## Volume per atom, net spin moment per atom outside the frozen 4f shells and formation energy for a set of crystals that contain manganese

Below are the volume per atom, net spin moment per atom outside the frozen 4f shells and formation energy of 9 crystals that contain manganese. All values come from PBE calculations run in VASP.

\begin{tabular}{lrrrr}
\hline
crystal & structure & volume per atom (Å³) & net moment per atom, without frozen 4f (μB) & formation energy (eV/atom) \\
\hline
Tm6MnGe2S14 & P3 & 20.74 & 0.22 & -1.77 \\
Ho14Mn3As12 & R3 & 22.23 & 0.12 & -1.05 \\
TmMn6S8 & P1 & 15.78 & 0.32 & -1.01 \\
Nd3MnPt5 & R-3 & 21.06 & 0.00 & -0.89 \\
Tm2Mn3Cu9P7 & Pm & 14.01 & 0.21 & -0.44 \\
Nd3Mn2Ga5Sn4 & Immm & 21.99 & 0.00 & -0.36 \\
Er3Mn8B6 & Fmmm & 11.91 & 0.76 & -0.35 \\
Er2Mn2Ga3 & Pnma & 18.83 & 0.81 & -0.32 \\
DyMn4Cr2Ge6 & Cmm2 & 14.60 & 0.70 & -0.26 \\
\hline
\end{tabular}

As a rule, a larger net spin moment per atom outside the frozen 4f shells goes along with a smaller volume per atom in this table. The trend does not hold for Er2Mn2Ga3 and Tm2Mn3Cu9P7. Although Er2Mn2Ga3 has the larger net spin moment per atom outside the frozen 4f shells (0.81 μB against 0.21 μB), its volume per atom is larger: 18.83 Å³ against 14.01 Å³.